A table of point defects in crystals that contain oxygen with their distance to the site's neighbours, change in volume per atom, density of states near the Fermi level and maximum atomic spin moment

Calculations with PBEsol in the unnamed code supply the distance to the site's neighbours, change in volume per atom, density of states near the Fermi level and maximum atomic spin moment of 7 point defects in crystals that contain oxygen, and these values make up the table below.

```
crystal,crystal structure,defect,mean distance to neighbours (Å),change in volume (%),DOS within 0.4 eV of the Fermi level (states/eV per atom),max. spin moment of an atom (μB)
Fe2SeO,Cmmm,"Br-doped, cell of 32 atoms",2.357,3.94,0.9,2.8
TiV3O8,P2/m,16.7% Sc,2.065,3.90,0.4,0.8
VO2,P4_2/mnm,"C-doped, cell of 24 atoms",1.885,1.13,0.5,0.8
V2O3,R-3c,"F-doped, cell of 40 atoms",2.108,0.83,0.5,1.0
Nb2Cu3O8,P-1,"Mo-doped, cell of 26 atoms",1.954,-0.80,0.3,0.6
Al2NiO4,spinel,"Li-doped, cell of 28 atoms",1.941,-0.97,0.3,1.7
Ba2NbFeO6,P4/mmm,"Ca-doped, cell of 30 atoms",2.809,-1.49,0.2,3.1
```

The largest maximum atomic spin moment in the table belongs to Ca-doped Ba2NbFeO6 (3.1 μB), the smallest to Mo-doped Nb2Cu3O8 (0.6 μB). On the whole, crystals with a larger maximum atomic spin moment also have a larger distance to the site's neighbours. The tendency does not hold in every case. Compare Li-doped Al2NiO4 and TiV3O8 with 16.7% Sc: the former has the larger maximum atomic spin moment (1.7 μB against 0.8 μB), but its distance to the site's neighbours is smaller (1.941 Å against 2.065 Å). The mean maximum atomic spin moment is 0.9 μB among the 3 crystals that contain vanadium and 2.0 μB among the rest.